In this example we computed the density of states near the Fermi level and change in volume per atom of 12 point defects in crystals that contain platinum. Every calculation used r2SCAN and was run in the unnamed plane-wave code.

```
crystal,crystal structure,defect,DOS within 0.4 eV of the Fermi level (states/eV per atom),change in volume (%)
CoNiPt2Si4,Pm,"Fe-doped, cell of 32 atoms",0.240,-0.2
AuPt,WC type,"Hg-doped, cell of 36 atoms",0.490,0.3
Fe2Ni3Pt3,Pmm2,16.7% Pd,0.593,-0.3
CoPtO2,R-3m,"Re-doped, cell of 28 atoms",0.240,0.2
Ag3Pt,Cu3Au type,"Ir-doped, cell of 32 atoms",0.382,-0.2
Pt8Si5Ge3,Pm,"Bi-doped, cell of 32 atoms",0.282,2.9
AgPt3,Cu3Au type,8.33% Ga,0.739,-0.3
SrPtSb,P-6m2,"12.5% Sn, +0.75% biaxial strain in the (0001) plane",0.440,0.6
Al3NiCuPt,R3m,25% Pb,0.451,3.8
PtSi,Pnma,25% Zr,0.434,7.6
AgPtBi2,P-3m1,"Sb-doped, cell of 36 atoms",0.355,-0.5
MnPt5P,P4/mmm,"Au-doped, cell of 28 atoms",0.357,0.7
```

The 3 crystals that contain silicon had a mean density of states near the Fermi level of 0.319 states/eV per atom. For the other crystals the mean was 0.450 states/eV per atom. Sorting the crystals by change in volume per atom did not put the density of states near the Fermi level in any clear order.